## Volume per atom, Poisson's ratio, bulk modulus and Young's modulus, calculated for crystals that contain tin

Calculated with rev-vdW-DF2 in VASP 6.6.1, the volume per atom, Poisson's ratio, bulk modulus and Young's modulus of 9 crystals that contain tin are listed here.

```
crystal	volume per atom (Å³)	Poisson's ratio	bulk modulus (GPa)	Young's modulus (GPa)
Mg2CdSnO4 (Pm)	12.9	0.329	100	102.0
PtSnSe2S2 (Cm)	22.5	0.256	37	55.0
GeSnS2 (Pmc2_1)	22.7	0.223	33	55.6
WSnSe4 (P-6m2)	23.1	0.310	38	43.5
ZrSnSe2S2 (Pm)	24.6	0.277	31	41.4
SnS (Pnma)	24.6	0.236	32	51.3
SnSe (rock salt)	27.4	0.254	52	76.2
SnSe (P6_3mc)	29.1	0.264	28	39.0
Sn2AsBr (Pmn2_1)	29.3	0.231	22	36.2
```

As a rule, though not in every case, the crystals with a larger volume per atom have a lower Young's modulus. The tendency fails for SnSe (rock salt) and WSnSe4: volume per atom 27.4 Å³ against 23.1 Å³, Young's modulus 76.2 GPa against 43.5 GPa. The crystal with the larger volume per atom, SnSe (rock salt), has the higher Young's modulus. The volume per atom is largest for Sn2AsBr and smallest for Mg2CdSnO4.